Results for crystals of four elements: elastic constant C44, formation energy and elastic constant C13

The following 6 crystals of four elements are shown with elastic constant C44, formation energy and elastic constant C13. The calculations used PBEsol and were run in VASP 6.6.1.

```
crystal     structure  C44 (GPa)  formation energy (eV/atom)  C13 (GPa)
Al4InAs3P2        R3m       33.4                      -0.404       39.9
Al4GaAs3P2      I-4m2       54.8                      -0.447       57.7
MgAg2C2O6         R-3        0.4                      -1.362       70.9
Hf2NbCN2         I4mm      138.8                      -1.463      110.8
Na2WSnO6          R-3       35.3                      -2.024       89.5
LuY2ScO6        P-6m2       75.2                      -3.615       99.4
```

Most pairs of crystals follow one pattern. The one with the higher elastic constant C13 has the lower formation energy. This does not hold for Hf2NbCN2 and Na2WSnO6. Hf2NbCN2 has the higher elastic constant C13 of the two, 110.8 GPa against 89.5 GPa. Its formation energy of -1.463 eV/atom is higher than the -2.024 eV/atom of Na2WSnO6.